### Calculated electron affinity and ionisation energy for films that contain arsenic

The table lists electron affinity and ionisation energy for 9 films that contain arsenic. All values were calculated with LDA in VASP 6.6.1. All crystal structures had been relaxed with PBE before these calculations.

| crystal | crystal structure | film | electron affinity (eV) | ionisation energy (eV) |
|---|---|---|---|---|
| GaInSbAs(100) | Pmm2 | 19.7 Å | 4.7 | 4.76 |
| GaIn2SbAs2(11-20) | P3m1 | 8.8 Å | 4.3 | 5.00 |
| Ga3Sb2As(010) | Imm2 | 6.4 Å | 5.0 | 5.02 |
| InAs(10-10) | wurtzite | 15.1 Å | 4.8 | 5.07 |
| Ta2AsP(010) | Imm2 | 3.4 Å | 5.0 | 5.08 |
| GaAs(110) | zinc blende | 12.2 Å | 4.4 | 5.12 |
| Nb2AsP(010) | Imm2 | 3.4 Å | 5.1 | 5.12 |
| BeSnAs2(11-20) | R3m | 4.0 Å | 4.7 | 5.41 |
| AlAs(110) | zinc blende | 10.1 Å | 4.8 | 5.52 |

The ionisation energy of AlAs(110) is the highest here, at 5.52 eV. That of GaInSbAs(100) is the lowest, at 4.76 eV. Here the electron affinity of a crystal does not help to predict its ionisation energy. The crystals that contain antimony, 3 of them, have a mean ionisation energy of 4.93 eV. For those that do not, it is 5.22 eV.